# Crystals of three elements: calculated minimum direct gaps

For 7 crystals of three elements, the minimum direct gaps were calculated with PBEsol, using FLEUR. The results are given in the following table. Unlike the other columns, the mean atomic mass was derived from the formula of each crystal rather than calculated.

| crystal | minimum direct gap (eV) | mean atomic mass (u) |
|---|---|---|
| Y2Cl3F3 (P-6m2) | 4.146 | 42.64 |
| Cd5Se2S3 (R3m) | 0.573 | 81.62 |
| Zn3SeS2 (I-4m2) | 1.708 | 56.54 |
| Ca2ZnF6 (Immm) | 5.340 | 28.84 |
| CsBiSe2 (R-3m) | 1.357 | 124.96 |
| AlGa3P4 (Amm2) | 1.493 | 45.01 |
| ZrHf2O6 (P-3m1) | 3.655 | 60.47 |

Of the crystals in the table, Ca2ZnF6 had the largest minimum direct gap, at 5.340 eV, and Cd5Se2S3 the smallest, at 0.573 eV. In most cases, a larger minimum direct gap was accompanied by a lower mean atomic mass.

A comparison of ZrHf2O6 and AlGa3P4 gave a contrary result: ZrHf2O6 had a larger minimum direct gap (3.655 eV, against 1.493 eV for AlGa3P4), but its mean atomic mass was higher (60.47 u, against 45.01 u). The 3 crystals that contain selenium had a mean minimum direct gap of 1.213 eV, against 3.659 eV for the others.